**Computed densities for crystals that contain tellurium**

Below are 9 crystals that contain tellurium with their densities. We computed them with PBE, using the unnamed plane-wave code. Mean atomic masses come from the formulas, not from the calculations.

```
crystal   structure  mean atomic mass (u)  density (g/cm³)
HfTeSe5      P6/mmm                   100             7.23
Bi3Te2S        P3m1                   152             6.14
NbTe           Imm2                   110             5.67
Zn2BeTe3     P6_3mc                    87             5.32
SrTe           P4mm                   108             5.23
Sr2TeO         R-3m                    80             5.00
CdTe           Pnma                   120             4.78
SnTe             P1                   123             4.23
La3MgTe2     P6/mmm                   116             3.54
```

The density is highest for HfTeSe5, with 7.23 g/cm³, and lowest for La3MgTe2, with 3.54 g/cm³. There is no clear trend between density and mean atomic mass among these crystals.